### Computed density of states near the Fermi level, Poisson's ratio, mean nearest-neighbour distance and elastic constant C33 across crystals that contain copper

Listed below are the density of states near the Fermi level, Poisson's ratio, mean nearest-neighbour distance and elastic constant C33 of 10 crystals that contain copper. The numbers come from calculations with LDA as the method and GPAW as the code.

| crystal | structure | DOS within 0.2 eV of the Fermi level (states/eV per atom) | Poisson's ratio | mean nearest-neighbour distance (Å) | C33 (GPa) |
|---|---|---|---|---|---|
| CuAgSn | I4/mmm | 0.310 | 0.3967 | 2.6570 | 184.53 |
| LaCu2 | P6/mmm | 0.590 | 0.3867 | 2.6494 | 85.11 |
| CuIr | P4/mmm | 1.448 | 0.3612 | 2.6040 | 289.22 |
| NiCu2Ag | P4/mmm | 0.492 | 0.3590 | 2.5556 | 216.95 |
| NiCu2Hg | P4/mmm | 0.293 | 0.3435 | 2.5991 | 227.27 |
| CuIr | WC type | 1.125 | 0.3403 | 2.6052 | 425.57 |
| Be2CuAs2 | P-3m1 | 0.277 | 0.3335 | 2.2724 | 186.95 |
| Al2CuRh | P4/mmm | 0.282 | 0.3142 | 2.5465 | 217.98 |
| Al2NiCu | P4/mmm | 0.216 | 0.3072 | 2.4891 | 197.64 |
| Al2CoCu | P4/mmm | 0.463 | 0.2945 | 2.4541 | 198.84 |

Crystals with a higher Poisson's ratio tend to have a larger mean nearest-neighbour distance as well. The tendency does not hold for NiCu2Ag compared with CuIr (WC type). With 0.3590 its Poisson's ratio is higher than the 0.3403 of CuIr (WC type), while its mean nearest-neighbour distance of 2.5556 Å is smaller than 2.6052 Å. The tendency is broken by Be2CuAs2 and Al2NiCu as well. Here the higher Poisson's ratio belongs to Be2CuAs2, 0.3335 as opposed to 0.3072, whereas the mean nearest-neighbour distance is smaller for Be2CuAs2 (2.2724 Å) than for Al2NiCu (2.4891 Å). The highest Poisson's ratio in this set belongs to CuAgSn (0.3967) and the lowest to Al2CoCu (0.2945).